**Calculated bulk modulus and elastic constant C11 for a set of crystals of space group Pm-3n**

Gathered in the table are 16 crystals of space group Pm-3n, together with their bulk modulus and elastic constant C11 as calculated with the unnamed code using PBEsol.

```
crystal  bulk modulus (GPa)  C11 (GPa)
Zr3Al                   106        190
Nb3Bi                   174        307
Fe3As                   184        364
Nb3Sb                   187        336
Nb3Si                   196        350
Fe3Si                   200        401
Mn3As                   209        255
V3Ni                    218        406
Ta3Pd                   224        429
TiMo3                   231        425
Ta3Pt                   242        459
Mo3Si                   268        502
AlW3                    269        538
NiMo3                   271        512
RhMo3                   285        517
GaRe3                   310        533
```

Zr3Al has the lowest bulk modulus in the table, 106 GPa, whereas that of GaRe3, 310 GPa, is the highest. On the whole, the elastic constant C11 and the bulk modulus rise together: where the elastic constant C11 is higher, the bulk modulus is usually higher too.

A counterexample is provided by Fe3As, whose elastic constant C11 is higher than that of Mn3As (364 GPa against 255 GPa) while its bulk modulus is lower (184 GPa against 209 GPa). For the 4 crystals that contain molybdenum, the mean bulk modulus comes to 264 GPa, and for the remaining crystals to 210 GPa.